## Density, volume per atom, band gap and effective electron mass across a set of crystals of two elements

We calculated the density, volume per atom, band gap and effective electron mass of 9 crystals of two elements with HSE06+D3, running the calculations in VASP 6.6.1. The table gathers the results.

\begin{tabular}{lrrrr}
\hline
crystal & density (g/cm³) & volume per atom (Å³) & band gap (eV) & electron mass (mₑ) \\
\hline
CF4 (C2/c) & 2.18 & 13.2 & 11.808 & 0.7 \\
SiF4 (C2/c) & 2.29 & 15.1 & 10.263 & 0.6 \\
CO2 (Pa-3) & 1.61 & 15.3 & 8.572 & 0.7 \\
HgCl (I4/mmm) & 6.81 & 28.8 & 3.695 & 0.6 \\
PbO (Pbcm) & 9.23 & 20.1 & 3.063 & 0.4 \\
HgO (Pnma) & 10.44 & 17.2 & 2.590 & 1.3 \\
InS (R-3m) & 4.51 & 27.1 & 1.726 & 0.2 \\
HfSe2 (CdI2 type) & 7.29 & 25.5 & 1.146 & 0.5 \\
SiSe2 (CdI2 type) & 4.77 & 21.6 & 1.128 & 0.3 \\
\hline
\end{tabular}

Sort the rows by band gap and the volume per atom mostly drops as you go, so a larger band gap usually means a smaller volume per atom. The trend breaks for HgCl and SiSe2: HgCl has a larger band gap (3.695 eV, against 1.128 eV for SiSe2), but the volume per atom of HgCl is larger, at 28.8 Å³ against 21.6 Å³. For band gap, the table runs from 1.128 eV for SiSe2 up to 11.808 eV for CF4.